**Crystals that contain indium: volume per atom and Fermi velocity**

The table lists the volume per atom and Fermi velocity of 14 crystals that contain indium. The values were calculated with vdW-DF-cx in SIESTA 5.4.2. The column for mean atomic mass is taken from the formula of each crystal. It is not a calculated result.

```
crystal      structure  volume per atom (Å³)  mean atomic mass (u)  mean Fermi velocity (×10⁵ m/s)
In2Pb     antifluorite                 32.75                145.61                           6.832
In2Tl           P6/mmm                 27.65                144.67                          10.629
In2Ge     antifluorite                 26.91                100.76                           8.620
LaIn3       Cu3Au type                 26.50                120.84                           5.941
In2Si     antifluorite                 25.40                 85.91                           9.136
In2PN            P-6m2                 24.22                 68.66                           2.328
MgIn2           I4/mmm                 24.12                 84.65                          11.112
InAuSe2            R3m                 23.06                117.43                           3.657
InNi2Sb          P-6m2                 17.00                 88.49                           6.219
InAuPd2        Heusler                 16.68                131.16                           9.176
InCuAgPt          Pmmm                 15.99                120.33                           7.947
InCu2Ag           P3m1                 15.98                 87.45                           9.521
Li2InRh          F-43m                 15.62                 57.90                           7.418
InCuO2             R3m                 13.82                 52.59                           1.824
```

These crystals show no clear trend in the Fermi velocity with the mean atomic mass. The Fermi velocity of MgIn2 is 11.112 ×10⁵ m/s. This is the highest value in the table. The Fermi velocity of InCuO2 is the lowest, at 1.824 ×10⁵ m/s. In2Pb and In2Tl show how the Fermi velocity can differ at a similar mean atomic mass. The mean atomic mass is 145.61 u and 144.67 u. The Fermi velocity is 6.832 ×10⁵ m/s and 10.629 ×10⁵ m/s.